# Calculated formation energy and net spin moment per atom of crystals that contain silver

This table holds calculated formation energy and net spin moment per atom for 11 crystals that contain silver. The calculations used PBE+U and were run in VASP.

| crystal | structure | formation energy (eV/atom) | net moment per atom (μB) |
|---|---|---|---|
| MnNiAg2F7 | Imma | -2.099 | 0.55 |
| EuAg8P4 | I4/m | 0.006 | 0.54 |
| BaCoAgF6 | Cc | -2.676 | 0.44 |
| MnAg2SiO5 | P4/nmm | -1.670 | 0.33 |
| CrNi3Ag3O8 | R-3m | -1.030 | 0.33 |
| HfNiAgF7 | Cmcm | -3.002 | 0.20 |
| Cs2FeAgF6 | P-3m1 | -2.589 | 0.17 |
| CoAg5O4 | Pmn2_1 | -0.456 | 0.00 |
| Rb2Mn2Ag4O5 | P2_1/c | -1.031 | 0.00 |
| VAg8O6 | P6_3cm | -0.693 | 0.00 |
| Fe2AgBiO4 | P4/nmm | -1.247 | 0.00 |

MnNiAg2F7 and EuAg8P4 are close in net spin moment per atom (0.55 μB, 0.54 μB) but not in formation energy (-2.099 eV/atom, 0.006 eV/atom). The formation energy does not follow the net spin moment per atom in any clear way in these data. The mean net spin moment per atom is 0.11 μB for crystals that contain oxygen, of which there are 6. For the rest it is 0.38 μB.